## Table of density, lattice parameter a and band gap for crystals of space group R-3c

This table collects calculated density, lattice parameter a and band gap for 7 crystals of space group R-3c, obtained with revPBE+D3(BJ) in CP2K. Values of mean atomic mass follow from each formula and are not outputs of the calculations. Compared with measurement, revPBE+D3(BJ) usually gives smaller band gaps.

```
crystal,density (g/cm³),a (Å),mean atomic mass (u),band gap (eV)
GaF3,4.4,5.0038,31.7,4.8
Ga2O3,6.2,5.0531,37.5,2.5
AlF3,3.2,4.9324,21.0,8.2
In2S3,4.9,6.6040,65.2,0.5
Ga2S3,4.4,6.1234,47.1,0.7
LiS3N,2.5,5.7740,23.4,0.0
Al2O3,4.0,4.7516,20.4,6.3
```

As a tendency, the lattice parameter a grows with the mean atomic mass across these crystals. Compare GaF3 and LiS3N: the mean atomic mass is 31.7 u for GaF3 and 23.4 u for LiS3N, yet the lattice parameter a of GaF3, 5.0038 Å, is smaller than that of LiS3N, 5.7740 Å.